# Aluminium-doped crystals: calculated maximum atomic spin moment and gap between filled and empty levels

The following values of maximum atomic spin moment and gap between filled and empty levels were obtained from r2SCAN calculations in the unnamed plane-wave code for 8 aluminium-doped crystals. The structures entering these calculations were taken from an earlier relaxation with PBE.

```
crystal,crystal structure,defect,max. spin moment of an atom (μB),gap between filled and empty levels (eV)
SiGeSnN4,Pm,"Al-doped, cell of 28 atoms",0.182,0.0
TiSiO4,P2,"Al-doped, cell of 36 atoms",0.127,0.0
NbVZnCdO7,P1,"Al-doped, cell of 44 atoms",0.682,0.6
MgHfSi2O7,C2,"Al-doped, cell of 33 atoms",0.354,0.7
Na2CoSnO4,C2/m,"Al-doped, cell of 32 atoms",2.388,0.0
SiO2,P1,"Al-doped, cell of 48 atoms",0.315,0.3
WSiO4,I-4m2,"Al-doped, cell of 24 atoms",0.304,1.0
Ti2CoNiO6,R3,"Al-doped, cell of 40 atoms",2.430,0.0
```

The gap between filled and empty levels and the maximum atomic spin moment show no clear relation in this table.